Comparing effective hole mass, transverse speed of sound and longitudinal speed of sound among crystals that contain yttrium

The table below lists the calculated effective hole mass, transverse speed of sound and longitudinal speed of sound of 9 crystals that contain yttrium, obtained with PBE in VASP.

```
crystal           hole mass (mₑ)  transverse speed of sound (km/s)  longitudinal speed of sound (km/s)
YAl3N4 (Cmmm)               0.46                              5.44                                 9.2
YSc2AlN4 (C2/m)             0.40                              5.17                                 8.7
YSc2InN4 (P2/m)             0.42                              4.51                                 7.6
Y2ScInN4 (R-3m)             0.56                              4.07                                 7.0
Y2ScInN4 (C2/m)             0.65                              4.06                                 7.0
YGaO3 (P6_3/mmc)            1.19                              3.61                                 6.9
KYC4 (C2/m)                 2.65                              2.62                                 5.0
Y2MgS4 (P-6m2)              1.93                              1.71                                 4.8
LiYTe2 (R3m)                1.06                              0.99                                 2.4
```

In this set the transverse speed of sound and the effective hole mass pull in opposite directions: where the transverse speed of sound is higher, the effective hole mass is mostly smaller. KYC4 does not fit this tendency: its transverse speed of sound is higher than that of LiYTe2 (2.62 km/s against 0.99 km/s), yet its effective hole mass is larger (2.65 mₑ against 1.06 mₑ). Of the crystals in the table, 5 contain nitrogen. Their mean effective hole mass is 0.50 mₑ, against 1.71 mₑ for the others. At one end of the range sits KYC4, with an effective hole mass of 2.65 mₑ. At the other end is YSc2AlN4, with 0.40 mₑ.